### Computed volume per atom and band gap: crystals that contain phosphorus

The table lists volume per atom and band gap for 8 crystals that contain phosphorus, calculated with AM05 in Quantum ESPRESSO 7.5.

```
crystal      structure  volume per atom (Å³)  band gap (eV)
ZnAgP     half-Heusler                17.056           0.00
Al2GaP3           Imm2                20.493           1.52
Au3PS3             R3c                20.960           1.58
NbP             I4_1md                15.473           0.00
GaInP2           P-4m2                22.703           0.90
AlBP2            P-4m2                15.763           0.52
Si3P4            I-43d                18.043           0.00
Au6AsPS6            R3                21.122           1.51
```

Broadly, a crystal with a larger band gap also has a larger volume per atom. One case against the tendency is Al2GaP3 versus GaInP2: band gap 1.52 eV against 0.90 eV, but volume per atom 20.493 Å³ against 22.703 Å³, so the volume per atom of Al2GaP3 is smaller. With 22.703 Å³, GaInP2 tops the table in volume per atom. At the bottom is NbP, with 15.473 Å³.